### Table of band gap, electron affinity and ionisation energy for films that contain zinc

The table below lists the band gap, electron affinity and ionisation energy of 6 films that contain zinc. All values were calculated with optB86b-vdW in VASP 6.6.1. Before these calculations, the structures had been relaxed with another method, PBE.

| crystal | crystal structure | film | band gap (eV) | electron affinity (eV) | ionisation energy (eV) |
|---|---|---|---|---|---|
| ZnGeAs2(110) | I-42d | 6.1 Å | 0.157 | 4.985 | 5.14 |
| ZnSiAsP(11-20) | – | 8 Å, As at the surface | 0.151 | 4.952 | 5.10 |
| ZnGeAsP(11-20) | R3m | 8.0 Å | 0.254 | 4.807 | 5.06 |
| ZnGeP2(110) | I-42d | 9.7 Å | 0.752 | 4.726 | 5.48 |
| CaZn2Sb2(10-11) | P-3m1 | 13.8 Å | 0.313 | 3.800 | 4.11 |
| ZnBeO2(11-20) | P3m1 | 8.9 Å | 2.378 | 3.789 | 6.17 |

Broadly, the electron affinity moves against the band gap: a larger band gap mostly goes with a smaller electron affinity. ZnGeAs2(110) and ZnSiAsP(11-20) show an exception. The band gap is larger for ZnGeAs2(110) (0.157 eV, against 0.151 eV for ZnSiAsP(11-20)), yet the electron affinity of ZnGeAs2(110) is larger: 4.985 eV against 4.952 eV.